Using Quantum ESPRESSO with PBE, I obtained the density of states near the Fermi level, lattice parameter a and Fermi velocity of 13 crystals with the antifluorite structure, listed in the table below. Unlike the other columns, the mean atomic mass was not calculated but obtained from the formula.

| crystal | mean atomic mass (u) | DOS within 0.2 eV of the Fermi level (states/eV per atom) | a (Å) | mean Fermi velocity (×10⁵ m/s) |
|---|---|---|---|---|
| Fe2Ni | 57 | 1.1 | 5.488 | 2.6 |
| Ti2Co | 52 | 1.0 | 5.797 | 2.8 |
| Ga2Cu | 68 | 0.3 | 5.847 | 12.1 |
| Al2Pd | 53 | 0.4 | 5.943 | 10.6 |
| Al2Au | 84 | 0.3 | 6.059 | 10.9 |
| Al2Mo | 50 | 0.9 | 6.088 | 3.9 |
| Al2W | 79 | 1.2 | 6.104 | 3.8 |
| Zn2Au | 109 | 0.4 | 6.111 | 11.0 |
| Ga2Au | 112 | 0.3 | 6.199 | 11.2 |
| In2Cu | 98 | 0.4 | 6.385 | 12.4 |
| Mg2Cd | 54 | 0.5 | 6.743 | 9.3 |
| Mg2Sb | 57 | 0.7 | 6.936 | 7.5 |
| In2Bi | 146 | 0.7 | 7.470 | 5.5 |

The mean density of states near the Fermi level is 0.3 states/eV per atom among the 3 crystals that contain gold and 0.7 states/eV per atom among the others. Crystals with a higher density of states near the Fermi level tend to have a lower Fermi velocity, although the trend is not without exceptions. This does not hold for In2Cu and Al2Au. Although the density of states near the Fermi level of In2Cu is higher (0.4 states/eV per atom compared with 0.3 states/eV per atom), its Fermi velocity of 12.4 ×10⁵ m/s is higher than the 10.9 ×10⁵ m/s of Al2Au.